This table holds calculated values for 11 sheets that contain chromium. It gives their band gap and maximum atomic spin moment. HSE06 in VASP 6.6.1 was used. The crystal structures were relaxed beforehand with a different method, PBEsol.

| crystal | band gap (eV) | max. spin moment of an atom (μB) |
|---|---|---|
| CrAsS4 | 0.0 | 2.819 |
| NbCrSe4 | 0.0 | 3.031 |
| CrS2 | 0.0 | 2.795 |
| CrTe2 | 0.0 | 3.151 |
| CrGaS2Br2 | 1.8 | 2.996 |
| CrPS4 | 2.2 | 2.971 |
| CrSbS4 | 0.0 | 3.016 |
| CrBiS4 | 0.0 | 2.924 |
| CrGaS2I2 | 1.6 | 3.022 |
| Cr3CoS4Br4 | 1.0 | 3.006 |
| CrBrO | 3.0 | 2.918 |

The maximum atomic spin moment is largest for CrTe2 (3.151 μB) and smallest for CrS2 (2.795 μB). The band gap varies without a clear pattern as the maximum atomic spin moment changes. Among the crystals, 8 contain sulfur. On average, their maximum atomic spin moment is 2.944 μB. The remaining crystals average 3.033 μB. CrBiS4 and CrBrO have nearly the same maximum atomic spin moment, 2.924 μB and 2.918 μB. Their band gap differs clearly: 0.0 eV against 3.0 eV.